Results for crystals of space group P-6m2, shear modulus, lattice parameter a, effective hole mass and elastic constant C44

For 9 crystals of space group P-6m2, shear modulus, lattice parameter a, effective hole mass and elastic constant C44 were computed with PBE+D3(BJ), using VASP 6.6.1, and are collected below.

| crystal | shear modulus (GPa) | a (Å) | hole mass (mₑ) | C44 (GPa) |
|---|---|---|---|---|
| AlBAsN | 46.06 | 3.2540 | 0.154 | 9 |
| GaSe | 19.47 | 3.7732 | 0.202 | 11 |
| AlInTe2 | 15.32 | 4.1858 | 0.227 | 11 |
| InS | 16.55 | 3.8799 | 0.249 | 11 |
| WTeSe | 44.39 | 3.3852 | 0.580 | 27 |
| WMoS4 | 47.67 | 3.1509 | 0.674 | 22 |
| MoTeSe | 41.14 | 3.3834 | 0.772 | 27 |
| WMoSe4 | 43.52 | 3.2794 | 0.887 | 23 |
| AlBPN | 51.01 | 3.1608 | 1.001 | 10 |

Looking down the shear modulus column, the values run from 15.32 GPa for AlInTe2 to 51.01 GPa for AlBPN. Set side by side, shear modulus and lattice parameter a mostly run against each other, a higher shear modulus going with a smaller lattice parameter a. Compared with MoTeSe, WTeSe has a higher shear modulus, 44.39 GPa against 41.14 GPa, and nevertheless a larger lattice parameter a, 3.3852 Å against 3.3834 Å. Those that contain tungsten, 3 in number, average a shear modulus of 45.19 GPa. For the other crystals the mean is 31.59 GPa.